The table lists the maximum gap near the Fermi level, change in volume per atom, distance to the site's neighbours and substitution energy of 6 arsenic-doped crystals that contain nitrogen, calculated with PBEsol in Quantum ESPRESSO 7.5.

| crystal | crystal structure | defect | max. gap near the Fermi level (eV) | change in volume (%) | mean distance to neighbours (Å) | substitution energy (eV) |
|---|---|---|---|---|---|---|
| BN | zinc blende | As-doped, cell of 54 atoms | 3.0 | 4.4 | 1.8274 | 9.94 |
| AlN | rock salt | As-doped, cell of 54 atoms | 3.0 | 4.3 | 2.2395 | 8.41 |
| Hf2SN2 | P6_3/mmc | As-doped, cell of 30 atoms | 0.8 | 1.1 | 2.9823 | 2.87 |
| Zr2SN2 | P6_3/mmc | As-doped, cell of 30 atoms | 0.4 | 1.1 | 2.9963 | 2.80 |
| Li5GaTeN2 | P4/mmm | As-doped, cell of 36 atoms | 0.3 | −2.7 | 2.7764 | 1.11 |
| YGa4InN6 | P3m1 | As-doped, cell of 36 atoms | 0.8 | 3.8 | 2.4173 | 1.01 |

Crystals with a larger maximum gap near the Fermi level mostly have a larger change in volume per atom as well. Defect energies are for neutral defects, with atoms exchanged with the pure elements.